Calculated values of minimum direct gap and electron affinity for 7 films with (001) faces that contain oxygen are collected in the table. All calculations used PBE0@PBE and were run in GPAW. All structures were first relaxed with PBE and then used for these calculations.

| crystal | crystal structure | film | minimum direct gap (eV) | electron affinity (eV) |
|---|---|---|---|---|
| SrMoO4(001) | I4_1/a | 9.1 Å | 6.2 | 2.56 |
| SiO2(001) | P4_12_12 | 8.8 Å | 6.3 | 3.66 |
| NaLuO2(001) | I4_1/amd | 10.1 Å | 5.2 | 0.98 |
| KIO4(001) | I4_1/a | 6.5 Å | 5.5 | 4.00 |
| ZrGeO4(001) | I4_1/a | 8.0 Å | 6.4 | 2.93 |
| HfGeO4(001) | I4_1/a | 10.6 Å | 6.4 | 3.08 |
| HfSnO4(001) | P2_1/c | 5.4 Å | 4.8 | 3.78 |

The smallest electron affinity, 0.98 eV, belongs to NaLuO2(001), and the largest, 4.00 eV, to KIO4(001). Across the table, the minimum direct gap varies without evident dependence on the electron affinity.